Overview of band gaps in crystals of two elements

The table lists the band gaps of 8 crystals of two elements, calculated with HSE03 in the unnamed plane-wave code. The calculations use geometries relaxed earlier with PBEsol. Mean atomic masses are taken from the chemical formulas, not from the calculations.

```
crystal          mean atomic mass (u)  band gap (eV)
MnS (rock salt)                  43.5          0.000
Au3Sb (Pmmn)                    178.2          0.000
CuO (wurtzite)                   39.8          0.000
SiGe7 (P3m1)                     67.1          0.564
Nb2O5 (Cmmm)                     38.0          2.636
GaN (wurtzite)                   41.9          2.986
Sc2O3 (C2/m)                     27.6          5.000
Al2O3 (R-3c)                     20.4          7.730
```

As a rule, the mean atomic mass falls as the band gap rises, although individual crystals deviate. SiGe7 is an exception to this: its band gap is larger than that of CuO (0.564 eV against 0.000 eV), yet its mean atomic mass is higher (67.1 u against 39.8 u). Of the crystals listed, 4 contain oxygen. Their mean band gap is 3.841 eV, while the others average 0.888 eV.